This table covers 7 crystals of two elements. Their shortest interatomic distance, c/a ratio and density were obtained from calculations with PBEsol in the unnamed plane-wave code. The column for mean atomic mass reflects only the formula of each crystal, not any calculated property.

| crystal | shortest distance (Å) | mean atomic mass (u) | c/a | density (g/cm³) |
|---|---|---|---|---|
| Ti2O3 (corundum) | 1.998 | 28.75 | 2.75 | 4.7 |
| Ga3Co (P4_2/mnm) | 2.336 | 67.03 | 1.03 | 7.4 |
| Cu3Si (P6_3/mmc) | 2.513 | 54.68 | 0.80 | 7.9 |
| Al3V (I4/mmm) | 2.644 | 32.97 | 2.21 | 3.8 |
| Mo3Te4 (R-3) | 2.671 | 114.04 | 1.16 | 7.7 |
| TiAl2 (I4_1/amd) | 2.706 | 33.94 | 6.13 | 3.6 |
| Bi2Te3 (tetradymite) | 3.036 | 160.15 | 6.86 | 8.3 |

The density is highest for Bi2Te3, with 8.3 g/cm³, and lowest for TiAl2, with 3.6 g/cm³. The density and the mean atomic mass tend to rise together in this table. Take Ti2O3 and TiAl2. The density of Ti2O3 is higher, 4.7 g/cm³ against 3.6 g/cm³, but its mean atomic mass, 28.75 u, is lower than that of TiAl2, 33.94 u. The lower density of TiAl2 compared with Ti2O3 follows entirely from its larger volume per atom, 15.56 Å³ against 10.17 Å³, which outweighs its heavier atoms.